## Calculated ionisation energy, minimum direct gap, mean nearest-neighbour distance and electron affinity for sheets that contain zirconium

Here I have collected ionisation energy, minimum direct gap, mean nearest-neighbour distance and electron affinity for 13 sheets that contain zirconium. All values were calculated with PBE, using GPAW 26.7.0.

\begin{tabular}{lrrrr}
\hline
crystal & ionisation energy (eV) & minimum direct gap (eV) & mean nearest-neighbour distance (Å) & electron affinity (eV) \\
\hline
ZrBrN & 6.5 & 1.8 & 2.357 & 4.7 \\
ZrHfBr2N2 & 6.3 & 2.2 & 2.398 & 4.5 \\
ZrTiPt2S8 & 6.0 & 0.7 & 2.438 & 5.4 \\
ZrTi3S8 & 6.0 & 0.3 & 2.440 & 5.7 \\
ZrTiPtS6 & 6.2 & 1.2 & 2.447 & 5.2 \\
ZrHfI2N2 & 5.1 & 2.0 & 2.460 & 4.3 \\
Zr2PtSnS8 & 6.4 & 1.0 & 2.481 & 5.5 \\
ZrHf2SeS5 & 6.2 & 1.1 & 2.568 & 5.1 \\
Zr2PtSnSe8 & 5.6 & 0.4 & 2.612 & 5.2 \\
Zr3Se4S2 & 5.8 & 0.8 & 2.624 & 5.1 \\
ZrSe2 & 5.6 & 1.1 & 2.701 & 5.1 \\
Zr2TeSe3 & 5.7 & 0.4 & 2.718 & 5.4 \\
ZrTe2 & 5.0 & 0.5 & 2.911 & 4.9 \\
\hline
\end{tabular}

On the whole, the mean nearest-neighbour distance falls as the ionisation energy rises: where the ionisation energy is higher, the mean nearest-neighbour distance is mostly smaller. Zr2PtSnS8 and ZrTiPt2S8 go against this tendency. Zr2PtSnS8 has the higher ionisation energy (6.4 eV against 6.0 eV), yet its mean nearest-neighbour distance is larger (2.481 Å against 2.438 Å). ZrTe2 has the largest mean nearest-neighbour distance here, at 2.911 Å, and ZrBrN the smallest, at 2.357 Å.